# Debye temperature, maximum zone-centre phonon frequency without LO shift, Young's modulus and Poisson's ratio for a set of crystals of space group Imm2

The table below lists the Debye temperature, maximum zone-centre phonon frequency without LO shift, Young's modulus and Poisson's ratio of 10 crystals of space group Imm2, as calculated with MACE-MPA-0 in MACE.

```
crystal,elastic Debye temperature (K),"max. phonon at Γ, no LO shift (cm⁻¹)",Young's modulus (GPa),Poisson's ratio
MnCrTe2,215.9,178.97,58,0.30
GaIn2AsN2,295.8,508.01,89,0.34
MgZnCdO3,348.6,534.12,85,0.36
CoNiIrSi6,373.7,381.76,125,0.38
AlGaBP3,468.4,487.75,110,0.29
CoIrRu,482.3,186.06,439,0.25
VW3Si4Ge4,519.0,308.52,343,0.20
TaVWC3,549.1,631.13,407,0.30
ZrTiCrN3,589.4,497.28,245,0.32
TiTaNbC3,713.8,660.45,516,0.23
```

With 713.8 K, TiTaNbC3 shows the highest Debye temperature of the set, while MnCrTe2, with 215.9 K, shows the lowest. For most pairs of crystals in the table, the one with the higher Debye temperature also has the higher Young's modulus. One departure from this pattern concerns ZrTiCrN3 and CoIrRu. The Debye temperature of ZrTiCrN3 is higher (589.4 K against 482.3 K), while its Young's modulus is lower (245 GPa against 439 GPa).